Computed values: volume per atom, transverse speed of sound and longitudinal speed of sound of crystals of space group P-4m2

Here we look at 12 crystals of space group P-4m2. For each one, the table gives the volume per atom, transverse speed of sound and longitudinal speed of sound as calculated with PET-OMAD-S+D3(BJ) using UPET.

```
crystal,volume per atom (Å³),transverse speed of sound (km/s),longitudinal speed of sound (km/s)
In2SbAs,30.273,2.0,3.75
In2AsP,25.991,2.3,4.35
Cd2SeS,25.590,1.6,3.82
Ga2SbAs,24.658,2.4,4.35
GaInAs2,24.622,2.3,4.24
AlIn3P4,23.397,2.7,5.16
GaInP2,22.033,2.7,5.14
Cu2BrCl,19.381,1.4,3.88
Zn6SeS5,19.150,2.7,5.17
Ti2Pt2SiGe,16.439,2.6,5.25
AlB3P4,13.128,5.5,9.35
B2AsN,9.328,5.3,8.85
```

Looking down the column, In2SbAs has the largest volume per atom in the table (30.273 Å³), while B2AsN has the smallest (9.328 Å³). Next, compare longitudinal speed of sound and volume per atom. In this table, a higher longitudinal speed of sound usually goes along with a smaller volume per atom. Looking closely, In2AsP and Cu2BrCl do not fit the pattern. The longitudinal speed of sound is 4.35 km/s for In2AsP and 3.88 km/s for Cu2BrCl, while the volume per atom is 25.991 Å³ for In2AsP and 19.381 Å³ for Cu2BrCl, so the volume per atom of In2AsP is larger. Of the crystals listed, 5 contain indium. Their mean volume per atom is 25.263 Å³, while the others have a mean of 18.239 Å³.